The data cover 9 point defects in crystals that contain lithium. Their density of states near the Fermi level, distance to the site's neighbours and change in volume per atom were computed in VASP at the PBEsol level.

\begin{tabular}{lrrrrr}
\hline
crystal & crystal structure & defect & DOS within 0.4 eV of the Fermi level (states/eV per atom) & mean distance to neighbours (Å) & change in volume (\%) \\
\hline
LiFeP & P4/nmm & 25\% Sb & 0.545 & 2.465 & 7.944 \\
Li3Ti4O8 & C2/m & 25\% Hf & 0.258 & 2.083 & 4.583 \\
LiYCu4 & F-43m & Ag-doped, cell of 24 atoms & 0.511 & 2.582 & 1.978 \\
LiMgPdSn & F-43m & 25\% In & 0.239 & 2.822 & 1.750 \\
Li2InNi & F-43m & Ag-doped, cell of 32 atoms & 0.452 & 2.653 & 0.340 \\
Li3Ag3Sn2 & Pmmm & Au-doped, cell of 32 atoms & 0.298 & 2.919 & 0.153 \\
LiPt7 & Fm-3m & Cu-doped, cell of 32 atoms & 0.948 & 2.712 & -0.576 \\
Li3Mg2 & P3m1 & Cd-doped, cell of 40 atoms & 0.436 & 3.026 & -1.161 \\
LiCdSn & P6\_3/mmc & 25\% Zn & 0.222 & 2.731 & -3.789 \\
\hline
\end{tabular}

Crystals with a larger distance to the site's neighbours mostly have a smaller change in volume per atom. This is a tendency, and exceptions occur. LiMgPdSn with 25% In and Cu-doped LiPt7 go against this tendency. LiMgPdSn with 25% In has the larger distance to the site's neighbours of the two (2.822 Å against 2.712 Å). Yet its change in volume per atom is larger (1.750 % against -0.576 %). Among these crystals, the change in volume per atom is largest for LiFeP with 25% Sb (7.944 %). It is smallest for LiCdSn with 25% Zn (-3.789 %).